Calculated values of surface energy and mean nearest-neighbour distance are given below for 14 films that contain hafnium. All calculations used PET-OMat-S and were run in UPET 0.3.1.

<table>
<tr><th>crystal</th><th>crystal structure</th><th>film</th><th>surface energy (J/m²)</th><th>mean nearest-neighbour distance (Å)</th></tr>
<tr><td>HfSnSe4(001)</td><td>I4_1/a</td><td>10.3 Å</td><td>0.334</td><td>2.659</td></tr>
<tr><td>HfCo2WSi2(010)</td><td>Pmc2_1</td><td>7.1 Å</td><td>2.482</td><td>2.391</td></tr>
<tr><td>Zr3HfN4(100)</td><td>Imm2</td><td>7.9 Å</td><td>1.948</td><td>2.160</td></tr>
<tr><td>HfTaNbC3(010)</td><td>Imm2</td><td>4.5 Å</td><td>1.565</td><td>2.156</td></tr>
<tr><td>ZrHf3N4(010)</td><td>C2/m</td><td>6.4 Å</td><td>2.263</td><td>2.133</td></tr>
<tr><td>HfWN2(11-20)</td><td>P-6m2</td><td>8.8 Å</td><td>1.966</td><td>2.120</td></tr>
<tr><td>HfTi2N3(110)</td><td>I4/mmm</td><td>4.4 Å</td><td>1.186</td><td>2.099</td></tr>
<tr><td>HfMoC(11-20)</td><td>P3m1</td><td>6.3 Å</td><td>2.602</td><td>2.087</td></tr>
<tr><td>HfTi2CN2(010)</td><td>Imm2</td><td>4.3 Å</td><td>1.404</td><td>2.077</td></tr>
<tr><td>Hf2NbN3(10-10)</td><td>P-3m1</td><td>5.5 Å</td><td>2.191</td><td>2.074</td></tr>
<tr><td>HfO2(100)</td><td>P4_2/nmc</td><td>9.0 Å</td><td>1.468</td><td>2.055</td></tr>
<tr><td>HfTiCrN3(110)</td><td>I4mm</td><td>8.6 Å</td><td>0.963</td><td>2.053</td></tr>
<tr><td>HfVB2(110)</td><td>Pmn2_1</td><td>8.2 Å</td><td>2.971</td><td>2.026</td></tr>
<tr><td>HfGeO4(100)</td><td>Cmmm</td><td>6.6 Å</td><td>0.632</td><td>1.897</td></tr>
</table>

At the top of the range for mean nearest-neighbour distance is HfSnSe4(001), with 2.659 Å. At the bottom is HfGeO4(100), with 1.897 Å. The surface energy shows no clear dependence on the mean nearest-neighbour distance in these results. Although the mean nearest-neighbour distance of HfTi2N3(110) (2.099 Å) is close to that of HfMoC(11-20) (2.087 Å), their surface energies differ markedly: 1.186 J/m² against 2.602 J/m².